This table collects calculated density, Poisson's ratio and longitudinal speed of sound for 13 crystals that contain palladium, obtained with PET-MAD-S 1.6 in UPET. Mean atomic masses are taken from the formulas, while all other values are calculated.

| crystal | structure | density (g/cm³) | Poisson's ratio | mean atomic mass (u) | longitudinal speed of sound (km/s) |
|---|---|---|---|---|---|
| Ag3Pd3Sn2 | Pmm2 | 10.56 | 0.38 | 110 | 3.681 |
| PdPtSi2 | Cc | 9.96 | 0.31 | 89 | 5.078 |
| Cs2Pd2PtS4 | Fmmm | 5.44 | 0.32 | 89 | 2.683 |
| InPd2 | P6_3/mmc | 10.83 | 0.39 | 109 | 3.984 |
| Au3Pd | Cu3Au type | 16.95 | 0.39 | 174 | 3.047 |
| SrPdP | P6_3/mmc | 5.67 | 0.31 | 75 | 4.611 |
| CoPdSeO | R3m | 7.83 | 0.35 | 65 | 5.094 |
| Al5Pd | I4/mcm | 4.01 | 0.28 | 40 | 6.396 |
| ZnAl4Pd | R-3m | 4.48 | 0.27 | 47 | 6.048 |
| PdPtSbAs | P3m1 | 10.71 | 0.40 | 125 | 3.631 |
| Zn2PdRu | Pmm2 | 10.11 | 0.34 | 85 | 4.861 |
| Cs2Pd3S4 | Fmmm | 4.91 | 0.31 | 79 | 2.877 |
| LuPdGe | P6_3mc | 10.55 | 0.32 | 118 | 3.963 |

The highest Poisson's ratio in the table belongs to PdPtSbAs (0.40), the lowest to ZnAl4Pd (0.27). The Poisson's ratio generally follows the density: a higher density mostly comes with a higher Poisson's ratio. PdPtSi2 has a higher density than Cs2Pd2PtS4 (9.96 g/cm³ against 5.44 g/cm³), yet its Poisson's ratio is lower: 0.31 against 0.32. It is not clear from calculations of this kind whether all of these crystals can be made. Some are known only on paper.